Scope: 8 point defects in crystals that contain gold. Quantities: distance to the site's neighbours, density of states near the Fermi level and change in volume per atom. All were calculated with r2SCAN in the unnamed plane-wave code.

\begin{tabular}{lrrrrr}
\hline
crystal & crystal structure & defect & mean distance to neighbours (Å) & DOS within 0.4 eV of the Fermi level (states/eV per atom) & change in volume (\%) \\
\hline
ThAl2Au2 & P4/nmm & Cd-doped, cell of 30 atoms & 2.6705 & 0.36 & 0.9 \\
CuAu & P4/mmm & 6.25\% Ag & 2.7509 & 0.26 & -0.1 \\
Zn5Au & P-62m & 3.33\% Al & 2.7565 & 0.22 & 1.1 \\
Ta3Au & Pm-3n & Cu-doped, cell of 32 atoms & 2.8297 & 1.02 & -0.8 \\
NbAu2 & P6/mmm & Mo-doped, cell of 27 atoms & 2.9670 & 0.41 & -0.3 \\
Nb3Au2 & I4/mmm & Mo-doped, cell of 25 atoms & 3.0149 & 0.60 & -0.7 \\
NiAuSn6Bi2 & C2 & 16.7\% In & 3.0625 & 0.44 & -0.6 \\
Ca3Au3Sb2P & P-6 & 16.7\% S & 3.0888 & 0.14 & 0.7 \\
\hline
\end{tabular}

Cu-doped Ta3Au has the highest density of states near the Fermi level in the table, at 1.02 states/eV per atom. Ca3Au3Sb2P with 16.7% S has the lowest, at 0.14 states/eV per atom. The trend is negative. Crystals whose density of states near the Fermi level is higher usually show a smaller change in volume per atom. The trend fails for Cd-doped ThAl2Au2 and CuAu with 6.25% Ag. Of the two, Cd-doped ThAl2Au2 has the higher density of states near the Fermi level, at 0.36 states/eV per atom against 0.26 states/eV per atom. Yet its change in volume per atom of 0.9 % is larger than the −0.1 % of CuAu with 6.25% Ag.